### Computed densities of states near the Fermi level of crystals that contain platinum

For 8 crystals that contain platinum, the table gives the densities of states near the Fermi level as calculated with BLYP. The calculations were run in SIESTA. The structures used here come from an earlier relaxation with r2SCAN, not with the method used for these values. Unlike the other columns, the mean atomic mass was not calculated but taken from the formula.

| crystal | structure | mean atomic mass (u) | DOS within 0.2 eV of the Fermi level (states/eV per atom) |
|---|---|---|---|
| Pt2Mo | Immm | 162.04 | 0.6 |
| Nb3Pt4 | I4/mmm | 151.29 | 0.7 |
| YGaPt2 | P6_3/mmc | 137.20 | 0.5 |
| ScInPdPt | F-43m | 115.32 | 0.5 |
| NiAgPt2Si4 | Pm | 83.63 | 0.3 |
| Al2Cu5Pt | R-3m | 70.85 | 0.3 |
| Ni2PtSi3Ge3 | Amm2 | 68.29 | 0.4 |
| Al6CuPt | P4/mmm | 52.56 | 0.4 |

Crystals with a higher density of states near the Fermi level mostly have a higher mean atomic mass as well. This does not hold for Ni2PtSi3Ge3 and NiAgPt2Si4. Although Ni2PtSi3Ge3 has a higher density of states near the Fermi level, 0.4 states/eV per atom against 0.3 states/eV per atom, its mean atomic mass of 68.29 u is lower than the 83.63 u of NiAgPt2Si4.